# Point defects in crystals that contain fluorine: maximum atomic spin moment and gap between filled and empty levels

The table below lists the maximum atomic spin moment and gap between filled and empty levels of 11 point defects in crystals that contain fluorine, calculated with HSE06 in the unnamed code. The structures were not relaxed in these runs. They had been relaxed earlier with PBEsol.

| crystal | crystal structure | defect | max. spin moment of an atom (μB) | gap between filled and empty levels (eV) |
|---|---|---|---|---|
| K2MnF4 | I4/mmm | H interstitial, cell of 29 atoms | 4.2 | 2.521 |
| CuSnF6 | P-1 | Pb-doped, cell of 32 atoms | 0.9 | 3.023 |
| NaLiCr2F8 | Immm | Co-doped, cell of 36 atoms | 3.2 | 1.580 |
| SrCaF4 | P4/mmm | Ca vacancy, cell of 47 atoms | 0.2 | 0.000 |
| Na4CuPdF8 | P-1 | F vacancy (site 3 of 4), cell of 27 atoms | 0.8 | 2.509 |
| RbBF4 | Cmcm | Zn-doped, cell of 36 atoms | 0.3 | 2.455 |
| CoF2 | P4_2/mnm | Cu-doped, −1.6% biaxial strain in the (001) plane, cell of 24 atoms | 2.6 | 2.270 |
| Fe2TeSO8F2 | C2 | O vacancy (site 3 of 4), cell of 27 atoms | 4.1 | 2.525 |
| MnNiF4 | Cmmm | Mn-on-Ni antisite, cell of 24 atoms | 4.2 | 4.281 |
| CdPtF6 | R-3 | Cd vacancy, cell of 31 atoms | 0.3 | 0.000 |
| K2TiF6 | P-3m1 | K vacancy, cell of 26 atoms | 0.1 | 0.000 |

A larger maximum atomic spin moment mostly went together with a larger gap between filled and empty levels. Co-doped NaLiCr2F8 and the F vacancy in Na4CuPdF8 went against this trend. Co-doped NaLiCr2F8 had the larger maximum atomic spin moment of the two (3.2 μB against 0.8 μB), yet its gap between filled and empty levels was smaller: 1.580 eV against 2.509 eV. The tendency likewise did not hold for the H interstitial in K2MnF4 and Pb-doped CuSnF6. The maximum atomic spin moment of the H interstitial in K2MnF4 was larger at 4.2 μB, compared with 0.9 μB for Pb-doped CuSnF6, while its gap between filled and empty levels was smaller, at 2.521 eV compared with 3.023 eV.